## Calculated density of states near the Fermi level and surface energy of films that contain molybdenum

Calculations with PBE in SIESTA gave the density of states near the Fermi level and surface energy of 10 films that contain molybdenum, which are listed in the table.

```json
[
  {"crystal": "W2Mo5(001)", "crystal structure": "C2/m", "film": "10.5 Å", "DOS within 0.2 eV of the Fermi level (states/eV per atom)": 0.88, "surface energy (J/m²)": 3.328},
  {"crystal": "TiMoC(11-20)", "crystal structure": "P3m1", "film": "7.5 Å", "DOS within 0.2 eV of the Fermi level (states/eV per atom)": 0.78, "surface energy (J/m²)": 3.099},
  {"crystal": "W2Mo(100)", "crystal structure": "C2/m", "film": "4.8 Å", "DOS within 0.2 eV of the Fermi level (states/eV per atom)": 1.86, "surface energy (J/m²)": 4.010},
  {"crystal": "HfMoCN(11-20)", "crystal structure": "P3m1", "film": "4.5 Å", "DOS within 0.2 eV of the Fermi level (states/eV per atom)": 0.74, "surface energy (J/m²)": 2.701},
  {"crystal": "WMoSb2(11-20)", "crystal structure": "P-6m2", "film": "3.6 Å", "DOS within 0.2 eV of the Fermi level (states/eV per atom)": 1.74, "surface energy (J/m²)": 1.413},
  {"crystal": "MoGe(001)", "crystal structure": "P2_13", "film": "7.5 Å", "DOS within 0.2 eV of the Fermi level (states/eV per atom)": 0.67, "surface energy (J/m²)": 1.658},
  {"crystal": "ZrTaMo(010)", "crystal structure": "Cmmm", "film": "6.9 Å", "DOS within 0.2 eV of the Fermi level (states/eV per atom)": 1.53, "surface energy (J/m²)": 1.986},
  {"crystal": "Zr2HfMoC4(010)", "crystal structure": "Cm", "film": "6.5 Å", "DOS within 0.2 eV of the Fermi level (states/eV per atom)": 0.40, "surface energy (J/m²)": 2.941},
  {"crystal": "VNi4Mo(100)", "crystal structure": "C2/m", "film": "4.2 Å", "DOS within 0.2 eV of the Fermi level (states/eV per atom)": 1.18, "surface energy (J/m²)": 2.397},
  {"crystal": "NbMo2(010)", "crystal structure": "Fmmm", "film": "4.5 Å", "DOS within 0.2 eV of the Fermi level (states/eV per atom)": 1.08, "surface energy (J/m²)": 2.666}
]
```

In this set, the density of states near the Fermi level did not follow the surface energy in any clear way. W2Mo(100) had the highest density of states near the Fermi level, at 1.86 states/eV per atom, and Zr2HfMoC4(010) the lowest, at 0.40 states/eV per atom.